Table of net spin moment per atom and band gap for sheets that contain chromium

Using VASP with r2SCAN, the net spin moment per atom and band gap were calculated for 11 sheets that contain chromium. The table shows the results. Before these calculations, the structures had been relaxed with another method, rev-vdW-DF2.

| crystal | form | net moment per atom (μB) | band gap (eV) |
|---|---|---|---|
| TiCrS4 | 2 layers | 0.358 | 0.0 |
| CrBiS2Br2 | 2 layers | 0.500 | 0.0 |
| Cr2SbIBr2 | single layer | 1.125 | 0.0 |
| CrGeTe3 | 2 layers | 0.600 | 0.6 |
| CrSiTe3 | 2 layers | 0.600 | 0.7 |
| CrAgP2Se6 | 2 layers | 0.300 | 0.9 |
| CrSBr | 2 layers | 1.000 | 0.9 |
| CrPS4 | single layer | 0.500 | 1.3 |
| Cr3AlCl4O4 | 2 layers | 0.750 | 1.6 |
| CrAlCl2O2 | 2 layers | 0.500 | 1.7 |
| CrBr3 | single layer | 0.750 | 2.2 |

Comparing the net spin moment per atom with the band gap does not reveal any clear pattern here.